Data brief: mean nearest-neighbour distance, density and formation energy of crystals of two elements

Using optB88-vdW in VASP, the mean nearest-neighbour distance, density and formation energy were calculated for 18 crystals of two elements, and the results are tabulated below. The mean atomic mass column follows directly from each formula and was not calculated.

| crystal | structure | mean atomic mass (u) | mean nearest-neighbour distance (Å) | density (g/cm³) | formation energy (eV/atom) |
|---|---|---|---|---|---|
| HfSe2 | CdI2 type | 112.1 | 2.6850 | 7.32 | -1.382 |
| Zr5Se4 | I4/m | 85.8 | 2.7953 | 6.42 | -1.171 |
| HfSe2 | Pa-3 | 112.1 | 2.7016 | 7.78 | -1.092 |
| Ca2N | R-3m | 31.4 | 2.4184 | 2.23 | -0.971 |
| TiTe | WC type | 87.7 | 2.8048 | 6.78 | -0.638 |
| YGa3 | Cu3Au type | 74.5 | 3.0243 | 6.33 | -0.540 |
| Ta3Ir | Pm-3n | 183.8 | 2.6592 | 17.71 | -0.475 |
| CdS | WC type | 72.2 | 2.7831 | 5.61 | -0.457 |
| YIn3 | Cu3Au type | 108.3 | 3.2823 | 7.19 | -0.439 |
| MoN | zinc blende | 55.0 | 2.0132 | 7.27 | -0.252 |
| RuGe | P2_13 | 86.8 | 2.4771 | 9.70 | -0.193 |
| Hf2Ag | I4/mmm | 155.0 | 3.0084 | 12.57 | -0.132 |
| Zr2Ag | I4/mmm | 96.8 | 3.0259 | 7.56 | -0.128 |
| YMg3 | Fm-3m | 40.5 | 3.1505 | 2.79 | -0.088 |
| TiIn | Pmma | 81.3 | 2.8934 | 7.00 | -0.084 |
| VW3 | Cmmm | 150.6 | 2.6705 | 16.16 | -0.059 |
| TaZn2 | cubic Laves | 103.9 | 2.6530 | 11.59 | -0.057 |
| AgAu3 | Cu3Au type | 174.7 | 2.9325 | 16.27 | -0.052 |

The density of Ta3Ir is the highest in the table, at 17.71 g/cm³, and that of Ca2N the lowest, at 2.23 g/cm³. On the whole, the density rises with the mean atomic mass. Zr5Se4 and MoN run against this: Zr5Se4 has the higher mean atomic mass (85.8 u against 55.0 u), yet its density is lower, 6.42 g/cm³ against 7.27 g/cm³. Volume per atom explains it: 22.19 Å³ for Zr5Se4 against 12.56 Å³ for MoN. As density is mean atomic mass divided by that volume, this outweighs the heavier atoms of Zr5Se4. Similarly, YIn3 has a higher mean atomic mass than RuGe, at 108.3 u compared with 86.8 u, while its density is lower, at 7.19 g/cm³ compared with 9.70 g/cm³. YIn3 ends up less dense than RuGe even with its heavier atoms. The reason is the room they take up, 25.00 Å³ per atom against 14.88 Å³, since density is mean atomic mass over volume per atom. The 3 crystals that contain yttrium have a mean density of 5.44 g/cm³, against 9.46 g/cm³ for the others.